## Tabulated minimum direct gap, ionisation energy and electron affinity of films with (11-20) faces

For 8 films with (11-20) faces, the minimum direct gap, ionisation energy and electron affinity were calculated with rVV10 in VASP 6.6.1. The values are collected in the following table. The structures were taken from an earlier relaxation with PBEsol.

```
crystal           crystal structure                    film  minimum direct gap (eV)  ionisation energy (eV)  electron affinity (eV)
LiTaO3(11-20)                   R3c                   5.1 Å                      3.8                     6.5                     2.6
CuCl(11-20)                wurtzite                   7.5 Å                      1.3                     5.4                     4.1
In4BiSbP2(11-20)                  –  9 Å, Bi at the surface                      0.8                     4.7                     3.9
Al2O3(11-20)                    R3m                   9.1 Å                      3.4                     6.8                     3.6
Li2SnN2(11-20)                P-3m1                   9.8 Å                      0.8                     4.6                     3.8
ZnPbPN(11-20)                  P3m1                   3.8 Å                      0.6                     5.5                     5.0
Zn3Hg2S5(11-20)                 R3m                   7.8 Å                      1.4                     6.0                     4.5
MgS2(11-20)                    R-3m                   5.9 Å                      1.4                     4.9                     3.9
```

The minimum direct gap ranges from 0.6 eV for ZnPbPN(11-20) to 3.8 eV for LiTaO3(11-20). For most pairs of crystals, the one with the larger minimum direct gap also has the higher ionisation energy. The trend does not hold for MgS2(11-20) and ZnPbPN(11-20). Although the minimum direct gap of MgS2(11-20) is larger, at 1.4 eV compared with 0.6 eV, its ionisation energy is lower: 4.9 eV against 5.5 eV.